The table below lists 6 crystals that contain germanium with their bulk modulus, volume per atom, Debye temperature and longitudinal speed of sound, all of them calculated with r2SCAN in GPAW.

```
crystal	structure	bulk modulus (GPa)	volume per atom (Å³)	elastic Debye temperature (K)	longitudinal speed of sound (km/s)
GeSnS4	I-4	20	26.4	208	3.24
GeSnTe2	P4/mmm	48	29.4	248	3.83
GeSnS2	P4/mmm	63	22.1	323	4.81
GeS	rock salt	70	19.5	423	5.63
CoSiGe	P4/nmm	155	13.6	407	5.92
ZnGeP2	I-42d	86	19.9	445	6.19
```

GeSnTe2 comes out with the largest volume per atom in the table, 29.4 Å³, while CoSiGe has the smallest, 13.6 Å³. Looking across the table, a higher bulk modulus tends to come with a smaller volume per atom. The tendency does not hold for every pair. GeSnTe2 has the higher bulk modulus (48 GPa against 20 GPa for GeSnS4), yet its volume per atom of 29.4 Å³ is larger than that of GeSnS4, at 26.4 Å³. The mean volume per atom is 26.0 Å³ for the 3 crystals that contain tin and 17.7 Å³ for all the rest.